### Calculated band gaps of crystals of space group P6_3/mmc

We begin with a table of 10 crystals of space group P6_3/mmc and their band gaps. The values come from calculations with LDA (VWN), carried out in FLEUR MaX-R8.1. The crystal structures were relaxed beforehand with PBEsol, a different method from the one used for these values. We should keep in mind that the mean atomic mass is taken from the formula. It is not a calculated result.

| crystal | band gap (eV) | mean atomic mass (u) |
|---|---|---|
| AlCuO2 | 2.006 | 30.6 |
| Ti3C2 | 0.000 | 33.5 |
| GaCuO2 | 0.986 | 41.3 |
| YN | 0.590 | 51.5 |
| InCuO2 | 0.361 | 52.6 |
| LiTaS2 | 0.682 | 63.0 |
| TlCuO2 | 0.000 | 75.0 |
| WN | 0.000 | 98.9 |
| Ir5B4 | 0.000 | 111.6 |
| BaAuBi | 0.000 | 181.1 |

The series AlCuO2 2.006 eV, GaCuO2 0.986 eV, InCuO2 0.361 eV, TlCuO2 0.000 eV differs in a single element, taken further down the same group each time. Along it the band gap drops at every step. Crystals with a higher mean atomic mass tend to have a smaller band gap. The tendency is not without exceptions. Compare LiTaS2 with Ti3C2: the mean atomic mass of LiTaS2, 63.0 u, is higher than the 33.5 u of Ti3C2, and yet the band gap of LiTaS2, 0.682 eV, is larger than that of Ti3C2, 0.000 eV. Among the crystals, 4 contain copper. Their mean band gap is 0.838 eV, against 0.212 eV for the other crystals.